Volume per atom and bulk modulus of 11 crystals that contain tin, from MACE-MPA-0 calculations in MACE.

| crystal | structure | volume per atom (Å³) | bulk modulus (GPa) |
|---|---|---|---|
| SiGe3Sn2N8 | C2 | 12.6 | 173.61 |
| GeSn7 | Cm | 33.9 | 39.68 |
| Si4Ge7Sn3 | R3m | 24.8 | 63.50 |
| Mg2ZnSnO4 | P4/mmm | 11.8 | 137.80 |
| CdSnS2 | P4/mmm | 22.9 | 55.68 |
| Sn2Pb2Te3Se | P4/mmm | 33.0 | 38.88 |
| Si4Sn5C3 | Cm | 19.9 | 71.70 |
| Zn2SiSnN4 | Pc | 12.3 | 153.16 |
| BaSr2Sn3O9 | P-3m1 | 14.1 | 136.59 |
| Si3Ge3Sn2 | Pc | 25.1 | 63.89 |
| Si4GeSn2CO16 | C2 | 15.0 | 24.27 |

Bulk modulus is highest for SiGe3Sn2N8 (173.61 GPa) and lowest for Si4GeSn2CO16 (24.27 GPa). Mostly, a crystal with a larger volume per atom has a lower bulk modulus. Si3Ge3Sn2 and Si4GeSn2CO16 go against this. Si3Ge3Sn2 has the larger volume per atom (25.1 Å³ against 15.0 Å³) but a higher bulk modulus (63.89 GPa against 24.27 GPa).

Not all crystals listed here are necessarily possible to make. Some exist only on paper, and calculations like these do not settle the question.